Below you will find 6 crystals of space group P4mm. Their Fermi velocities were calculated with LDA, and FLEUR MaX-R8.1 was the program used. The structures used here were relaxed beforehand with a different method, PBE+D3(BJ). Strictly speaking, the mean atomic mass is not a result of these calculations but a value that follows from the formula.

```
crystal  mean atomic mass (u)  mean Fermi velocity (×10⁵ m/s)
AuSbS2                  95.71                          10.477
InCuO2                  52.59                           5.628
GaHgO2                  75.58                           4.201
Ni2TeSe                 80.99                           3.653
GaAuO2                  74.67                           2.253
InAuO2                  85.95                           2.253
```

It is worth checking whether mean atomic mass and Fermi velocity are related. For these crystals, no clear link can be seen.